Calculated density and mean nearest-neighbour distance for a set of crystals that contain phosphorus

Gathered in the table are 11 crystals that contain phosphorus, together with their density and mean nearest-neighbour distance as calculated with UPET using PET-OMat-S.

| crystal | density (g/cm³) | mean nearest-neighbour distance (Å) |
|---|---|---|
| Ba6Na2PN (P-3m1) | 3.1 | 3.15 |
| YPbPS (P4/mmm) | 6.0 | 2.91 |
| NaSnP (P6_3mc) | 3.6 | 2.74 |
| Pr3BePSe4 (P-43m) | 5.1 | 2.55 |
| GaIn2AsP2 (I-4m2) | 4.7 | 2.52 |
| MgCuP (Pnma) | 4.4 | 2.47 |
| Ga5In3P8 (Pm) | 4.3 | 2.42 |
| Ga4AsP3 (Amm2) | 4.3 | 2.40 |
| AlGa5P6 (P3m1) | 3.7 | 2.38 |
| Co2PBr (P-6m2) | 6.6 | 2.35 |
| CuSi2P3 (P3m1) | 3.2 | 2.23 |

CuSi2P3 has the smallest mean nearest-neighbour distance in the table, 2.23 Å, whereas that of Ba6Na2PN, 3.15 Å, is the largest. Within this table, the mean nearest-neighbour distance and the density show no clear relation to each other. AlGa5P6 and Co2PBr have nearly the same mean nearest-neighbour distance, 2.38 Å and 2.35 Å, but clearly different densities, 3.7 g/cm³ and 6.6 g/cm³.